Crystals of space group Fm-3m and their calculated mean nearest-neighbour distance, density and band gap

Calculated mean nearest-neighbour distance, density and band gap for 12 crystals of space group Fm-3m are given in the table. The calculations used SCAN as implemented in VASP. The mean atomic mass follows from the formula alone and was not calculated.

```
crystal     mean nearest-neighbour distance (Å)  density (g/cm³)  band gap (eV)  mean atomic mass (u)
Cs2SnI6                                  3.1668             4.66            0.4                 127.3
Rb2TeI6                                  3.2104             4.39            1.4                 117.8
Cs3K                                     5.1792             1.70            0.0                 109.5
Cs2AgBiCl6                               2.9055             4.24            2.0                  79.5
Cs2PtCl6                                 2.6177             4.15            2.4                  74.8
Cs3ScCl6                                 2.8669             2.94            4.7                  65.6
CsK3                                     4.7883             1.23            0.0                  62.6
Ba2HfTiO6                                2.1779             7.35            2.8                  59.7
Ba2MgWO6                                 2.1379             7.24            3.3                  57.9
PrMg3                                    3.2191             3.46            0.0                  53.5
Sr2TiPbO6                                2.1495             6.46            2.1                  52.6
V3Cr                                     2.5337             6.79            0.0                  51.2
```

There is a general tendency for the mean nearest-neighbour distance to be smaller in crystals whose density is higher, with some departures. This does not hold for Cs2SnI6 and Cs2PtCl6. Although the density of Cs2SnI6 is higher (4.66 g/cm³ compared with 4.15 g/cm³), its mean nearest-neighbour distance is larger (3.1668 Å compared with 2.6177 Å). The largest mean nearest-neighbour distance in the table belongs to Cs3K (5.1792 Å), and the smallest to Ba2MgWO6 (2.1379 Å).